Calculated electron affinity and minimum direct gap of films with (11-20) faces that contain nitrogen

For 16 films with (11-20) faces that contain nitrogen, the electron affinity and minimum direct gap listed here come from calculations with PBE0@PBE, carried out in GPAW. The crystal structures used here had previously been brought to equilibrium with PBE.

```
crystal             crystal structure                    film  electron affinity (eV)  minimum direct gap (eV)
InN(11-20)                          –  7 Å, In at the surface                   4.662                    1.776
AlGaInN3(11-20)                  P3m1                   9.9 Å                   3.894                    2.607
InAlN2(11-20)                    P3m1                  10.0 Å                   3.798                    2.625
Al3In2N5(11-20)                     –  8 Å, In at the surface                   3.574                    2.681
Al2InN3(11-20)                   P3m1                   9.8 Å                   3.545                    2.855
Al8SbAs4P2N(11-20)                  –   8 Å, N at the surface                   3.397                    2.616
ZnSiN2(11-20)                    P3m1                   6.1 Å                   3.375                    3.405
GaAlN2(11-20)                    P3m1                   4.8 Å                   3.229                    3.466
YAl2InN4(11-20)                  P3m1                   6.8 Å                   2.489                    3.224
MgSiN2(11-20)                    P3m1                   6.2 Å                   2.420                    3.859
AlN(11-20)                          –  8 Å, Al at the surface                   2.303                    4.644
SrMg2N2(11-20)                  P-3m1                   7.3 Å                   2.211                    2.298
AlBN2(11-20)                     P3m1                   8.6 Å                   1.767                    4.633
BN(11-20)                    wurtzite                  12.8 Å                   1.749                    6.483
Sr2NF(11-20)                     R-3m                   7.6 Å                   1.375                    2.137
CsLaNF(11-20)                     R3m                   5.8 Å                   0.804                    2.095
```

The largest electron affinity in the table belongs to InN(11-20), at 4.662 eV, while CsLaNF(11-20) sits at the other end with 0.804 eV. Knowing the electron affinity of a crystal here says little about its minimum direct gap, as the two do not follow each other in any clear way. A mean electron affinity of 3.660 eV for the 6 crystals that contain indium stands against 2.263 eV for all the others.